**Results for films that contain tin: ionisation energy, band gap and electron affinity**

We calculated the ionisation energy, band gap and electron affinity of 10 films that contain tin. The calculations used PBE0@PBE and were run in GPAW 26.7.0. Before these calculations, the structures had been relaxed with r2SCAN.

| crystal | crystal structure | film | ionisation energy (eV) | band gap (eV) | electron affinity (eV) |
|---|---|---|---|---|---|
| Cd2Sn3O8(100) | C2/m | 10.6 Å | 7.995 | 4.0 | 3.96 |
| Si2Sn(100) | I-4m2 | 6.1 Å, H-capped | 5.270 | 2.3 | 2.95 |
| SnO2(001) | P4_2/mnm | 8.0 Å | 8.171 | 2.9 | 5.28 |
| Cs2SnBr6(111) | Fm-3m | 6.2 Å | 7.544 | 3.7 | 3.85 |
| Rb2SnBr6(111) | Fm-3m | 6.1 Å | 7.632 | 3.6 | 4.02 |
| HfSnS4(110) | Imma | 10.3 Å | 7.225 | 2.7 | 4.52 |
| HfSnO4(110) | I4_1md | 4.8 Å | 9.400 | 4.8 | 4.57 |
| SnSiO4(010) | Cmmm | 9.7 Å | 8.683 | 3.9 | 4.75 |
| Sn2Pb3S5(010) | C2/m | 5.8 Å | 5.186 | 3.0 | 2.21 |
| Rb2SnCl6(111) | Fm-3m | 11.7 Å | 8.293 | 4.8 | 3.45 |

Of all crystals in the table, HfSnO4(110) has the highest ionisation energy and Sn2Pb3S5(010) the lowest. Crystals with a higher ionisation energy mostly have a larger band gap as well. SnO2(001) and Cs2SnBr6(111) break the tendency. With 8.171 eV, SnO2(001) has a higher ionisation energy than Cs2SnBr6(111), which has 7.544 eV. Yet the band gap of SnO2(001), 2.9 eV, is smaller than that of Cs2SnBr6(111), 3.7 eV. The 4 crystals that contain oxygen have a mean ionisation energy of 8.562 eV. The others have a mean of 6.858 eV. The ionisation energy of SnO2(001) is 8.171 eV, close to the 8.293 eV of Rb2SnCl6(111). The band gap, however, is 2.9 eV for SnO2(001) and 4.8 eV for Rb2SnCl6(111).